For 14 crystals of the CsCl type we ran PBEsol+DMFT calculations in w2dynamics. The table shows the resulting maximum lasting d-shell moment and maximum instantaneous d-shell moment. The crystal structures had been relaxed with PBEsol before these calculations. The DMFT results are for the paramagnetic state at 600 K. Unlike the other columns, the mean atomic mass is taken from the formula and not from the calculations.

| crystal | max. lasting moment of a d shell (μB) | mean atomic mass (u) | max. instantaneous moment of a d shell (μB) |
|---|---|---|---|
| MnCo | 3.1 | 56.94 | 3.390 |
| MnRu | 3.0 | 78.00 | 3.307 |
| FeCo | 2.3 | 57.39 | 2.619 |
| MnAl | 2.0 | 40.96 | 2.573 |
| MnFe | 2.0 | 55.39 | 2.678 |
| FeMo | 1.6 | 75.90 | 2.168 |
| CoW | 0.7 | 121.39 | 1.558 |
| AlFe | 0.6 | 41.41 | 1.725 |
| FeSn | 0.5 | 87.28 | 1.761 |
| AgRu | 0.5 | 104.47 | 1.674 |
| GaCo | 0.2 | 64.33 | 1.368 |
| GaNi | 0.0 | 64.21 | 0.955 |
| TaMo | 0.0 | 138.45 | 1.726 |
| NbMo | 0.0 | 94.43 | 1.750 |

If you compare pairs of crystals, the one with the larger maximum instantaneous d-shell moment mostly also has the larger maximum lasting d-shell moment. An example that breaks the pattern: NbMo (maximum instantaneous d-shell moment 1.750 μB, maximum lasting d-shell moment 0.0 μB) and CoW (maximum instantaneous d-shell moment 1.558 μB, maximum lasting d-shell moment 0.7 μB). Although the maximum instantaneous d-shell moment of NbMo is larger, its maximum lasting d-shell moment is smaller. We see the same kind of exception with TaMo and AgRu. With 1.726 μB, TaMo has a larger maximum instantaneous d-shell moment than AgRu at 1.674 μB, but TaMo has a maximum lasting d-shell moment of 0.0 μB, which is smaller than the 0.5 μB found for AgRu. Among these crystals, MnCo has the largest maximum instantaneous d-shell moment (3.390 μB) and GaNi the smallest (0.955 μB).